Below are the band gaps of 6 crystals of space group Pmm2 that contain selenium. They were calculated, not measured. The method was LAK, and the program was VASP. The crystal structures had been relaxed with r2SCAN before these calculations. Unlike the other columns, the mean atomic mass is fixed by the formula.

```
crystal	mean atomic mass (u)	band gap (eV)
Hg8Te7Se	161.06	0.0
Zn8Te7Se	93.45	1.8
Cd2Sn2TeSe2S	97.48	0.0
Mg8Te7Se	72.91	3.1
Cd8Te7Se	116.97	1.2
Na4Mg2SeS3	31.57	3.3
```

The band gap decreases at every step of the series Zn8Te7Se 1.8 eV, Cd8Te7Se 1.2 eV, Hg8Te7Se 0.0 eV. Only one element is replaced, each time by the next one down its group. The mean atomic mass and the band gap tend to move in opposite directions. This holds for most entries. Cd8Te7Se and Cd2Sn2TeSe2S go against this tendency. Cd8Te7Se has the higher mean atomic mass, 116.97 u against 97.48 u. Yet its band gap is larger, 1.2 eV against 0.0 eV.